Calculation results for crystals of three elements, densities of states near the Fermi level

This table holds calculated densities of states near the Fermi level for 15 crystals of three elements. The method was r2SCAN+D3(BJ), run in GPAW 26.7.0. Mean atomic mass depends only on the formula. It is not a result of the calculations.

| crystal | structure | mean atomic mass (u) | DOS within 0.2 eV of the Fermi level (states/eV per atom) |
|---|---|---|---|
| TiWS4 | Cm | 60 | 0.459 |
| ReMoS4 | Pm | 68 | 0.496 |
| Ge3Se4S2 | P-3m1 | 66 | 0.134 |
| B2SbN | Cmm2 | 39 | 0.226 |
| Li2AuAs | Heusler | 71 | 0.288 |
| CaAuSb | half-Heusler | 120 | 0.028 |
| ZrTeS2 | Pm | 71 | 0.038 |
| TiClO | Pmmn | 33 | 0.521 |
| TaPtSe4 | P2/m | 115 | 0.512 |
| SiSnN2 | P-6m2 | 44 | 0.477 |
| BaAl2C2 | P-3m1 | 43 | 0.200 |
| NbMoSe4 | Cm | 84 | 0.542 |
| TaSnS4 | P-6m2 | 71 | 0.474 |
| ZrTaS4 | P2/m | 67 | 0.353 |
| Pt2Se3S | Pm | 110 | 0.075 |

NbMoSe4 has the highest density of states near the Fermi level in the table, at 0.542 states/eV per atom. CaAuSb has the lowest, at 0.028 states/eV per atom. The table shows no clear relation between the density of states near the Fermi level and the mean atomic mass. TiClO and TaPtSe4 have nearly the same density of states near the Fermi level, 0.521 states/eV per atom and 0.512 states/eV per atom. Their mean atomic mass differs clearly, 33 u against 115 u.